# Crystals that contain oxygen, calculated band gap on the k-point mesh and maximum atomic spin moment

This page collects calculated band gap on the k-point mesh and maximum atomic spin moment for 8 crystals that contain oxygen. The calculations were carried out in VASP at the r2SCAN level. The crystal structures had been relaxed with PBE+U before these calculations. Zero stands for any gap under 0.1 eV.

| crystal | gap on the k-point mesh (eV) | max. spin moment of an atom (μB) |
|---|---|---|
| Li2MnNiO4 (Imma) | 0.6 | 2.9 |
| CrAgGe2O6 (C2/c) | 1.9 | 2.9 |
| MnI2O7 (Cmcm) | 0.5 | 2.9 |
| Sr2Cr2O5 (Pbam) | 0.6 | 2.8 |
| Li3Co4SbO8 (C2/m) | 1.3 | 2.6 |
| V4Zn2O9 (P1) | 0.1 | 1.8 |
| Ni2SiO5 (Cmc2_1) | 0.0 | 1.1 |
| Sr3VRu2O9 (P6_3/mmc) | 0.0 | 0.0 |

When the crystals are compared by maximum atomic spin moment, those with the larger values are mostly found to have a larger band gap on the k-point mesh too. An exception is found for MnI2O7 and Li3Co4SbO8: the maximum atomic spin moment of MnI2O7 is larger (2.9 μB against 2.6 μB), yet its band gap on the k-point mesh is smaller (0.5 eV against 1.3 eV).